Mean nearest-neighbour distance, effective electron mass and formation energy for a set of crystals that contain hafnium

For 11 crystals that contain hafnium, the mean nearest-neighbour distance, effective electron mass and formation energy were calculated in VASP 6.6.1 at the r2SCAN level and are listed below.

| crystal | structure | mean nearest-neighbour distance (Å) | electron mass (mₑ) | formation energy (eV/atom) |
|---|---|---|---|---|
| HfSi2SnO8 | P2 | 1.82 | 0.49 | -2.7138 |
| Zr3Hf3Si2O16 | F222 | 1.89 | 2.31 | -3.6212 |
| ZrHfTi2O8 | P422 | 1.92 | 3.29 | -3.5785 |
| HfTiGeO6 | Imm2 | 2.03 | 0.68 | -2.6379 |
| Hf3SnO8 | C222 | 2.05 | 0.76 | -3.3688 |
| BaHfGa2O6 | P4/mmm | 2.05 | 0.61 | -2.4673 |
| Sr2HfTiO6 | P4mm | 2.10 | 0.70 | -3.5998 |
| Ba2HfTiO6 | P4mm | 2.15 | 0.72 | -3.6024 |
| BaSrHfTiO6 | F-43m | 2.16 | 0.69 | -3.5808 |
| Ba3Hf2TiO9 | P-3m1 | 2.20 | 0.77 | -3.6505 |
| HfZnCu2S4 | I-4 | 2.32 | 0.58 | -0.9611 |

- The largest effective electron mass in the table belongs to ZrHfTi2O8 (3.29 mₑ), the smallest to HfSi2SnO8 (0.49 mₑ).
- As a general tendency, a larger effective electron mass goes with a lower formation energy in this table.
- Against the tendency, ZrHfTi2O8 shows a larger effective electron mass than Ba2HfTiO6 (3.29 mₑ vs. 0.72 mₑ), while its formation energy is higher (-3.5785 eV/atom vs. -3.6024 eV/atom).
- Hf3SnO8 and Sr2HfTiO6 form a further exception. Hf3SnO8 has the larger effective electron mass (0.76 mₑ against 0.70 mₑ), yet its formation energy (-3.3688 eV/atom) is higher than that of Sr2HfTiO6 (-3.5998 eV/atom).